## Data brief: Poisson's ratio, transverse speed of sound, elastic constant C33 and elastic constant C13 of crystals of space group R3

This brief records the Poisson's ratio, transverse speed of sound, elastic constant C33 and elastic constant C13 calculated for 6 crystals of space group R3. All values came from MACE-MPA-0 calculations run in MACE.

| crystal | Poisson's ratio | transverse speed of sound (km/s) | C33 (GPa) | C13 (GPa) |
|---|---|---|---|---|
| Ti3VO6 | 0.373 | 3.6 | 279 | 173 |
| MgHf2ZnO6 | 0.339 | 2.7 | 215 | 84 |
| InCuSn2O6 | 0.320 | 2.6 | 121 | 65 |
| La2LuInO6 | 0.339 | 2.5 | 154 | 83 |
| Cr2AlSbSe6 | 0.267 | 2.2 | 74 | 25 |
| ZnPbBi2O6 | 0.378 | 1.5 | 92 | 40 |

Where the transverse speed of sound was higher, the elastic constant C33 was usually higher too. InCuSn2O6 and La2LuInO6 went against this tendency. InCuSn2O6 had the higher transverse speed of sound (2.6 km/s against 2.5 km/s), yet its elastic constant C33 (121 GPa) was lower than that of La2LuInO6 (154 GPa).